The values in the table come from r2SCAN calculations in VASP 6.6.1 and give the volume per atom and Debye temperature of 11 crystals that contain antimony.

| crystal | structure | volume per atom (Å³) | elastic Debye temperature (K) |
|---|---|---|---|
| YSb | zinc blende | 41.8 | 106.2 |
| GaInSb2 | P-4m2 | 32.0 | 226.3 |
| GaInSb2 | R3m | 32.1 | 227.6 |
| Al4Bi2SbAs | P-42m | 28.9 | 266.2 |
| Al2SbAs | P-3m1 | 20.7 | 289.5 |
| LuNiSb | half-Heusler | 20.2 | 322.1 |
| Ni3Sb | Cu3Au type | 12.6 | 374.1 |
| AlGa2SbP2 | P3m1 | 23.0 | 383.5 |
| Al3SbAsP | P3m1 | 24.1 | 392.2 |
| Al3SbAsP | Cm | 24.1 | 395.3 |
| RuSbAs | Pmn2_1 | 19.1 | 419.6 |

The Debye temperature ranges from 106.2 K for YSb to 419.6 K for RuSbAs. Where the volume per atom is larger, the Debye temperature is mostly lower. The tendency does not hold for Al3SbAsP (Cm) and LuNiSb. With 24.1 Å³ against 20.2 Å³, Al3SbAsP (Cm) has the larger volume per atom, yet its Debye temperature is higher: 395.3 K against 322.1 K. The mean Debye temperature is 390.3 K among the 3 crystals that contain phosphorus and 278.9 K among the others.